Values of work function and density of states near the Fermi level in films with (11-20) faces

Here are 20 films with (11-20) faces with their work function and density of states near the Fermi level. The values were calculated with PBEsol, using VASP. For the crystal structures, a relaxation with another method, PBE, was done first.

```
crystal             crystal structure                     film  work function (eV)  DOS within 0.2 eV of the Fermi level (states/eV per atom)
SiGeC(11-20)                     P3m1                    8.3 Å                 4.6                                                       0.32
Nb2C(11-20)                 CdI2 type                    7.8 Å                 3.4                                                       0.64
Rh(11-20)                         hcp                    8.2 Å                 4.7                                                       1.64
FeCuSe2(11-20)                   P3m1                    3.9 Å                 5.2                                                       1.00
LuSi2(11-20)                   P6/mmm                    4.1 Å                 4.6                                                       0.77
Al3Ir(11-20)                 P6_3/mmc                    4.3 Å                 4.6                                                       0.34
AuPdSnPb(11-20)                     –   8 Å, Pb at the surface                 4.2                                                       0.66
NbN(11-20)                    WC type                   14.8 Å                 4.1                                                       0.36
Ta3W2C5(11-20)                      –    8 Å, W at the surface                 4.7                                                       0.60
SiGe2C(11-20)                    P3m1                    3.6 Å                 4.5                                                       0.12
AuPdSn2(11-20)                  P-3m1                    4.2 Å                 4.4                                                       0.40
TaVC2(11-20)                     R-3m                    6.2 Å                 4.3                                                       0.58
TaNbC2(11-20)                   P-6m2                    3.7 Å                 4.0                                                       0.32
CoPtSi4(11-20)                   R-3m                    5.9 Å                 4.9                                                       0.48
Hf5Nb3W2C10(11-20)                  –    8 Å, W at the surface                 3.9                                                       0.34
SnGeSiC(11-20)                    R3m                    5.7 Å                 4.8                                                       0.47
Ca3La2Si10(11-20)                   –  10 Å, La at the surface                 3.8                                                       0.34
LiPt(11-20)                         –   8 Å, Li at the surface                 3.9                                                       0.54
TiAl4(11-20)                     R-3m                    8.8 Å                 3.7                                                       0.72
HfMoC(11-20)                     P3m1                    7.8 Å                 3.5                                                       0.78
```

The density of states near the Fermi level is highest for Rh(11-20) (1.64 states/eV per atom) and lowest for SiGe2C(11-20) (0.12 states/eV per atom). I could not find any clear connection between the work function and the density of states near the Fermi level in these crystals. Averaged over the 3 crystals that contain germanium, the density of states near the Fermi level is 0.30 states/eV per atom. For the remaining crystals the mean is 0.62 states/eV per atom.